Calculated elastic constant C12 and lattice parameter c of crystals with the wurtzite structure

This table gives the elastic constant C12 and lattice parameter c of 8 crystals with the wurtzite structure. The values come from AM05 calculations run in VASP 6.6.1.

| crystal | C12 (GPa) | c (Å) |
|---|---|---|
| PbS | 57.4 | 5.95 |
| AlN | 137.3 | 4.98 |
| AlSb | 35.4 | 7.17 |
| GaN | 123.9 | 5.18 |
| ZnS | 55.7 | 6.22 |
| GaP | 51.3 | 6.32 |
| CdS | 49.3 | 6.74 |
| MgS | 47.9 | 6.44 |

- The largest value of the lattice parameter c is 7.17 Å, for AlSb. The smallest is 4.98 Å, for AlN.
- In most cases, the crystal with the higher elastic constant C12 has the smaller lattice parameter c. Some pairs break this pattern.
- CdS and MgS form an exception. The elastic constant C12 of CdS is 49.3 GPa, against 47.9 GPa for MgS. The lattice parameter c of CdS is 6.74 Å, which is larger than the 6.44 Å of MgS.